Calculated electron affinity, ionisation energy and band gap for films that contain silicon

Each row gives one of 6 films that contain silicon, with the electron affinity, ionisation energy and band gap calculated with PBE in VASP.

| crystal | crystal structure | film | electron affinity (eV) | ionisation energy (eV) | band gap (eV) |
|---|---|---|---|---|---|
| SiO2(100) | rutile | 6.3 Å | 4.17 | 8.7 | 4.553 |
| SiC(10-10) | P6_3mc | 5.4 Å, H-capped | 1.94 | 5.1 | 3.165 |
| SiGe(11-20) | P-3m1 | 4.0 Å, H-capped | 2.86 | 5.5 | 2.633 |
| GeSiC2(110) | I-42d | 11.1 Å, H-capped | 2.74 | 4.8 | 2.057 |
| SiSn(100) | Pmm2 | 10.7 Å, H-capped | 3.69 | 4.5 | 0.840 |
| Si6GeC(11-20) | P3m1 | 9.2 Å | 4.51 | 4.9 | 0.417 |

In most cases, a crystal with a higher ionisation energy also has a larger band gap. SiGe(11-20) runs against this: its ionisation energy is higher than that of SiC(10-10) (5.5 eV against 5.1 eV), yet its band gap is smaller (2.633 eV against 3.165 eV). The largest band gap is found for SiO2(100) and the smallest for Si6GeC(11-20), with 4.553 eV and 0.417 eV.